Computed with r2SCAN+SOC (unnamed code): density, volume per atom and Fermi velocity for 15 crystals that contain aluminium. The mean atomic mass column is taken from the formula, not calculated.

| crystal | structure | density (g/cm³) | mean atomic mass (u) | volume per atom (Å³) | mean Fermi velocity (×10⁵ m/s) |
|---|---|---|---|---|---|
| AlIr | CsCl type | 13.6 | 110 | 13.4 | 4.9 |
| AlRu2W | Heusler | 12.1 | 103 | 14.1 | 2.3 |
| Hf2AlC | R-3m | 10.0 | 99 | 16.5 | 5.9 |
| TaAl2Ru | I-4m2 | 9.2 | 84 | 15.1 | 4.7 |
| TaAlCu2 | P4/mmm | 10.1 | 84 | 13.7 | 6.4 |
| Ti2AlPt | P3m1 | 8.2 | 79 | 16.0 | 2.6 |
| Al2CuIr | P4/mmm | 9.8 | 77 | 13.2 | 7.0 |
| AlInSbN | P3m1 | 5.3 | 69 | 21.6 | 5.1 |
| Nb2AlC | R-3m | 6.3 | 56 | 14.8 | 4.2 |
| Ti2AlCu | P3m1 | 5.0 | 47 | 15.4 | 2.9 |
| AlGaC | half-Heusler | 4.4 | 36 | 13.7 | 10.5 |
| V2AlC | R-3m | 4.8 | 35 | 12.1 | 2.5 |
| ZnAlC | half-Heusler | 4.8 | 35 | 12.1 | 7.2 |
| TiAl2 | I4/mmm | 3.5 | 34 | 16.0 | 4.8 |
| Ti2AlC | R-3m | 4.0 | 34 | 13.9 | 4.5 |

Here the Fermi velocity and the volume per atom look unrelated.